### Calculated work function and density of states near the Fermi level for films with (11-20) faces

Below are the work function and density of states near the Fermi level of 14 films with (11-20) faces. The calculations used r2SCAN as implemented in the unnamed code. Before the calculations, each structure was relaxed using PBE.

```
crystal           crystal structure                    film  work function (eV)  DOS within 0.2 eV of the Fermi level (states/eV per atom)
NbSiC2(11-20)                  P3m1                   6.4 Å               4.259                                                        0.2
SrAl2GaSi(11-20)              P-3m1                   6.3 Å               3.506                                                        0.2
CoCuSi4(11-20)                 R-3m                   3.9 Å               4.522                                                        0.3
PtTeSe(11-20)                  P3m1                   5.9 Å               5.315                                                        0.4
CoPtSi4(11-20)                 R-3m                   3.9 Å               4.796                                                        0.4
TaVC2(11-20)                   R-3m                   9.2 Å               4.094                                                        0.4
TaN(11-20)                        –  7 Å, Ta at the surface               4.572                                                        0.5
HfNbW2C3(11-20)                 R3m                   4.7 Å               3.833                                                        0.5
TiWCN(11-20)                   P3m1                   4.4 Å               4.059                                                        0.5
TiNb3N4(11-20)                P-6m2                   5.9 Å               4.076                                                        0.6
Nb4PC2S(11-20)                P-6m2                   8.3 Å               4.125                                                        0.6
TiNbAlC(11-20)               P6_3mc                   6.2 Å               3.308                                                        0.6
HfWN2(11-20)                  P-6m2                   4.4 Å               4.119                                                        0.8
CoPt(11-20)                       –  8 Å, Co at the surface               4.766                                                        0.9
```

PtTeSe(11-20) has the largest work function in the table, 5.315 eV, and TiNbAlC(11-20) has the smallest work function, 3.308 eV. Sorting the rows by work function leaves the density of states near the Fermi level without any recognisable pattern. With a work function of 4.094 eV for TaVC2(11-20) and 4.119 eV for HfWN2(11-20), the two are close, yet their densities of states near the Fermi level differ: 0.4 states/eV per atom against 0.8 states/eV per atom.